This table gathers calculated values of the density, maximum atomic spin moment and mean nearest-neighbour distance for 12 crystals of space group R-3m that contain sulfur. All of them come from PBE calculations run in VASP 6.6.1.

| crystal | density (g/cm³) | max. spin moment of an atom (μB) | mean nearest-neighbour distance (Å) |
|---|---|---|---|
| KDyS2 | 4.191 | 4.7 | 2.8850 |
| NaDyS2 | 4.505 | 4.7 | 2.8012 |
| LiDyS2 | 4.745 | 4.8 | 2.7333 |
| CsCrS2 | 4.435 | 3.0 | 2.7091 |
| KCrS2 | 3.123 | 3.0 | 2.6229 |
| Mn2SeS | 5.059 | 4.1 | 2.5953 |
| NaTiS2 | 3.042 | 0.6 | 2.5792 |
| VS | 4.456 | 2.3 | 2.5006 |
| MnCuS2 | 4.885 | 3.9 | 2.4910 |
| VSn3S8 | 3.930 | 0.9 | 2.4896 |
| CrAl3Cd2S8 | 3.676 | 2.9 | 2.4496 |
| Ti3NiCu2S8 | 3.939 | 0.8 | 2.3107 |

Among all entries, LiDyS2 shows the largest maximum atomic spin moment and NaTiS2 the smallest maximum atomic spin moment, with values of 4.8 μB and 0.6 μB respectively. As a broad tendency, the crystals with a larger mean nearest-neighbour distance are also the ones with a larger maximum atomic spin moment, though not in every case.

The comparison between NaTiS2 and CrAl3Cd2S8 departs from this pattern, since NaTiS2 has the larger mean nearest-neighbour distance, 2.5792 Å against 2.4496 Å, while its maximum atomic spin moment is smaller, 0.6 μB against 2.9 μB. The comparison of MnCuS2 with VSn3S8 shows that nearly equal mean nearest-neighbour distance (2.4910 Å against 2.4896 Å) can come with a clearly different maximum atomic spin moment (3.9 μB against 0.9 μB).